### Calculated density of states near the Fermi level and degree of spin polarisation near the Fermi level of crystals of space group P-6m2 that contain oxygen

This table collects calculated density of states near the Fermi level and degree of spin polarisation near the Fermi level for 8 crystals of space group P-6m2 that contain oxygen. The calculations were carried out in VASP 6.6.1 with PBE.

| crystal | DOS within 0.2 eV of the Fermi level (states/eV per atom) | degree of spin polarisation (%) |
|---|---|---|
| Li2MnZnO4 | 0.493 | 99.62 |
| KYCr2O6 | 0.431 | 70.26 |
| In2CuSnO6 | 0.184 | 45.10 |
| Sc2CuPbO6 | 0.308 | 41.36 |
| CsLuMn2O6 | 0.135 | 18.81 |
| La2ScFeO6 | 0.279 | 12.75 |
| ZnCuO2 | 0.530 | 7.37 |
| La2FeBiO6 | 0.295 | 0.72 |

Of the crystals in the table, Li2MnZnO4 has the highest degree of spin polarisation near the Fermi level (99.62 %) and La2FeBiO6 has the lowest degree of spin polarisation near the Fermi level (0.72 %). No clear trend links the degree of spin polarisation near the Fermi level to the density of states near the Fermi level in this set of results.